Calculated minimum direct gaps of crystals of space group I4/mmm

Here we look at 11 crystals of space group I4/mmm. Their minimum direct gaps were calculated with LDA, using GPAW 26.7.0, and are collected in the table. The atomic positions and cell shapes come from an earlier relaxation with PBE. The mean atomic mass in the table is simply derived from the formula of each crystal.

<table>
<tr><th>crystal</th><th>mean atomic mass (u)</th><th>minimum direct gap (eV)</th></tr>
<tr><td>CsAuI3</td><td>142.1</td><td>0.8</td></tr>
<tr><td>Pb3SeS2</td><td>127.4</td><td>0.3</td></tr>
<tr><td>ZnPb3Se2S2</td><td>113.6</td><td>0.2</td></tr>
<tr><td>Bi2SeO2</td><td>105.8</td><td>1.2</td></tr>
<tr><td>SrPb2Cl6</td><td>79.4</td><td>1.7</td></tr>
<tr><td>Ba2PbO4</td><td>78.0</td><td>1.5</td></tr>
<tr><td>ZnPb2Cl6</td><td>76.9</td><td>2.5</td></tr>
<tr><td>CaPb2Cl6</td><td>74.1</td><td>2.2</td></tr>
<tr><td>Ta2O5</td><td>63.1</td><td>1.5</td></tr>
<tr><td>Sr2HfO4</td><td>59.7</td><td>3.7</td></tr>
<tr><td>Rb5H4Cl</td><td>46.7</td><td>2.5</td></tr>
</table>

- Crystals with a higher mean atomic mass mostly have a smaller minimum direct gap.
- A case that runs against it is CsAuI3, whose mean atomic mass of 142.1 u exceeds the 113.6 u of ZnPb3Se2S2, while its minimum direct gap of 0.8 eV is larger than the value for ZnPb3Se2S2, 0.2 eV.
- The trend also fails for ZnPb2Cl6 and Ta2O5: ZnPb2Cl6 has the higher mean atomic mass of the two (76.9 u against 63.1 u), but its minimum direct gap is larger, 2.5 eV compared with 1.5 eV for Ta2O5.